### Table of densities of states near the Fermi level for crystals of space group Cm

Below are the densities of states near the Fermi level of 8 crystals of space group Cm. They were calculated with LAK. The program was VASP. The geometries come from an earlier relaxation with PBEsol, a separate method. The mean atomic mass is not a result of the calculations. It follows from the formula of each crystal. Calculations of this kind do not show whether these crystals can be made. Some of them exist only on paper.

| crystal | mean atomic mass (u) | DOS within 0.2 eV of the Fermi level (states/eV per atom) |
|---|---|---|
| Nb3VC2N2 | 48 | 0.523 |
| Hf2Ti2NbN5 | 62 | 0.290 |
| Ti2Ta2CN3 | 64 | 0.469 |
| Ti2FeTe3Se | 88 | 0.574 |
| TaNbN | 96 | 0.329 |
| Ta2W2CN3 | 98 | 0.436 |
| Ti2CuW2 | 105 | 0.892 |
| Pd3Sn2Sb2 | 114 | 0.328 |

No crystal in the table has a density of states near the Fermi level above that of Ti2CuW2, which is 0.892 states/eV per atom. None has a density of states near the Fermi level below that of Hf2Ti2NbN5, which is 0.290 states/eV per atom. Knowing the mean atomic mass of a crystal here says little about its density of states near the Fermi level. The mean density of states near the Fermi level is 0.409 states/eV per atom for the 5 crystals that contain nitrogen. It is 0.598 states/eV per atom for all other crystals.